**Tabulated density and lattice parameter a for crystals of space group Cmmm that contain tantalum**

For 11 crystals of space group Cmmm that contain tantalum, the density and lattice parameter a were computed with LAMMPS using EAM. The values are collected in the table below. As for the mean atomic mass, it follows from the formula alone and is not a product of the calculations.

```
crystal   density (g/cm³)  mean atomic mass (u)  a (Å)
Ti2TaMo3              9.4                    94  3.178
TiTaMo4              10.5                   102  4.504
TiTa                 10.6                   114  3.246
TaMo5                11.5                   110  4.485
TaAg                 13.3                   144  3.103
TiTa3                13.6                   148  3.287
TaMo                 13.8                   138  3.224
Ta5W                 17.1                   181  4.635
TaW                  18.1                   182  3.212
TaW3                 18.7                   183  3.185
TaW5                 18.9                   183  3.179
```

The density ranges from 9.4 g/cm³ for Ti2TaMo3 to 18.9 g/cm³ for TaW5. Crystals with a higher mean atomic mass tend to have a higher density as well. Counter to this trend, the mean atomic mass of TiTa (114 u) is higher than that of TaMo5 (110 u), and yet the density of TiTa (10.6 g/cm³) is lower than that of TaMo5 (11.5 g/cm³). Why TiTa is less dense than TaMo5 despite its heavier atoms follows from the volumes per atom, 17.87 Å³ and 15.94 Å³. Density equals mean atomic mass over volume per atom, and the greater volume in TiTa outweighs the greater mass. Of the crystals listed, 4 contain tungsten. Their mean density is 18.2 g/cm³, against 11.8 g/cm³ for the remainder.